Ionisation energy, minimum direct gap and electron affinity for a set of films with (110) faces that contain oxygen

The table below lists the ionisation energy, minimum direct gap and electron affinity of 13 films with (110) faces that contain oxygen, all calculated with HSE06@PBE in GPAW 26.7.0. These calculations start from crystal structures that had been relaxed with another method, namely PBE.

| crystal | crystal structure | film | ionisation energy (eV) | minimum direct gap (eV) | electron affinity (eV) |
|---|---|---|---|---|---|
| BaSrO2(110) | P4/mmm | 5.4 Å | 4.091 | 3.003 | 1.088 |
| GeO2(110) | rutile | 9.5 Å | 9.048 | 2.808 | 6.240 |
| ZnO(110) | zinc blende | 4.9 Å | 7.410 | 3.131 | 4.279 |
| SiO2(110) | – | 12 Å, O at the surface | 9.512 | 5.645 | 3.896 |
| Cd2As2O7(110) | C2/m | 11.1 Å | 8.611 | 3.745 | 5.137 |
| HfSiO4(110) | I4_1/amd | 7.0 Å | 9.119 | 5.963 | 3.156 |
| SnO2(110) | I-42d | 6.2 Å | 9.012 | 3.158 | 5.854 |
| SnPbO2(110) | Imma | 7.9 Å | 5.115 | 2.604 | 3.037 |
| SnSiO4(110) | I4_1/amd | 11.6 Å | 9.257 | 3.395 | 5.862 |
| MgCdO2(110) | P4/mmm | 4.6 Å | 5.384 | 3.398 | 3.615 |
| YNbO4(110) | C2/c | 4.8 Å | 7.384 | 5.860 | 1.597 |
| SiGeO4(110) | I4_1md | 4.4 Å | 10.046 | 4.821 | 5.228 |
| Si2N2O(110) | Cmc2_1 | 18.9 Å | 7.707 | 5.391 | 2.498 |

The largest electron affinity in this table is that of GeO2(110), 6.240 eV, while the smallest is that of BaSrO2(110), 1.088 eV. Broadly speaking, where the ionisation energy is higher, the electron affinity is larger as well. Compared with SnO2(110), SiO2(110) has the higher ionisation energy (9.512 eV against 9.012 eV), yet its electron affinity of 3.896 eV is smaller than the 5.854 eV of SnO2(110). The same thing happens with HfSiO4(110) and ZnO(110). Although HfSiO4(110) has a higher ionisation energy than ZnO(110) (9.119 eV versus 7.410 eV), its electron affinity is smaller (3.156 eV versus 4.279 eV). Two crystals can share nearly the same ionisation energy and still differ in electron affinity: HfSiO4(110) has 9.119 eV and 3.156 eV, while SnO2(110) has 9.012 eV and 5.854 eV.